Maximum shift of a host atom, outward shift of the neighbours and defect formation energy computed for tin vacancies

Listed below are the maximum shift of a host atom, outward shift of the neighbours and defect formation energy of 12 tin vacancies. All values were calculated with PET-MAD-S 1.6 using UPET.

<table>
<tr><th>crystal</th><th>crystal structure</th><th>defect</th><th>max. shift of a host atom (Å)</th><th>mean outward shift of neighbours (Å)</th><th>defect formation energy (eV)</th></tr>
<tr><td>Si2Sn</td><td>P3m1</td><td>Sn vacancy (site 2 of 2), cell of 23 atoms</td><td>2.75</td><td>-0.8</td><td>1.815</td></tr>
<tr><td>GeSn3C2</td><td>I-4m2</td><td>Sn vacancy (2-fold site), cell of 29 atoms</td><td>1.02</td><td>-0.5</td><td>1.205</td></tr>
<tr><td>SiSn</td><td>P3m1</td><td>Sn vacancy (next to 4 Sn), cell of 23 atoms</td><td>0.54</td><td>-0.5</td><td>1.010</td></tr>
<tr><td>AuSnAs</td><td>C2</td><td>Sn vacancy, cell of 35 atoms</td><td>1.37</td><td>-0.4</td><td>1.622</td></tr>
<tr><td>NaSn2</td><td>C2/m</td><td>Sn vacancy (site 5 of 5), cell of 23 atoms</td><td>0.88</td><td>-0.2</td><td>0.947</td></tr>
<tr><td>Pt2SnTe6</td><td>P-3m1</td><td>Sn vacancy, cell of 35 atoms</td><td>0.42</td><td>-0.1</td><td>2.338</td></tr>
<tr><td>Cu3Sn</td><td>P6_3/mmc</td><td>Sn vacancy, cell of 23 atoms</td><td>0.11</td><td>-0.1</td><td>1.605</td></tr>
<tr><td>Ti3Sn</td><td>P6_3/mmc</td><td>Sn vacancy, cell of 23 atoms</td><td>0.04</td><td>0.0</td><td>3.767</td></tr>
<tr><td>SnSe</td><td>rock salt</td><td>Sn vacancy, cell of 31 atoms</td><td>0.07</td><td>0.0</td><td>-0.211</td></tr>
<tr><td>PbSnS2</td><td>R-3m</td><td>Sn vacancy, cell of 27 atoms</td><td>0.21</td><td>0.2</td><td>0.548</td></tr>
<tr><td>Pt2Sn3</td><td>P6_3/mmc</td><td>Sn vacancy (6-fold site), cell of 29 atoms</td><td>0.23</td><td>0.2</td><td>0.877</td></tr>
<tr><td>HfSnS4</td><td>Imma</td><td>Sn vacancy, cell of 23 atoms</td><td>0.84</td><td>0.3</td><td>4.576</td></tr>
</table>

For these crystals, the defect formation energy shows no clear dependence on the maximum shift of a host atom. A defect formation energy of 4.576 eV is calculated for the Sn vacancy in HfSnS4, the highest value in the table. The lowest, -0.211 eV, belongs to the Sn vacancy in SnSe. The defects are neutral, and their energies refer to atoms exchanged with the pure elements.